Below are volume per atom and density of 8 crystals of four elements. The values come from PET-MAD-S 1.6 calculations run in UPET 0.3.1. The mean atomic mass column comes from the chemical formula, not from the calculations.

| crystal | mean atomic mass (u) | volume per atom (Å³) | density (g/cm³) |
|---|---|---|---|
| LaYCF (P3m1) | 65 | 18.108 | 5.93 |
| ZnGaAgAs2 (P2/m) | 79 | 19.747 | 6.61 |
| GaIn3Sb3N (Amm2) | 99 | 27.767 | 5.93 |
| ScAlGa4N6 (P3m1) | 36 | 11.708 | 5.14 |
| Al3Ga2InSb6 (Cm) | 89 | 30.168 | 4.89 |
| CdCu2SnO4 (C2/m) | 53 | 13.952 | 6.28 |
| Mg2ZnAs2P4 (P-42m) | 43 | 21.295 | 3.36 |
| La3GaIn2Pt3 (Amm2) | 145 | 23.229 | 10.34 |

The table shows a tendency for volume per atom to follow mean atomic mass. Crystals with a higher mean atomic mass mostly have a larger volume per atom. The tendency does not hold for LaYCF and Mg2ZnAs2P4. Despite a higher mean atomic mass (65 u against 43 u), LaYCF has a smaller volume per atom, 18.108 Å³ against 21.295 Å³.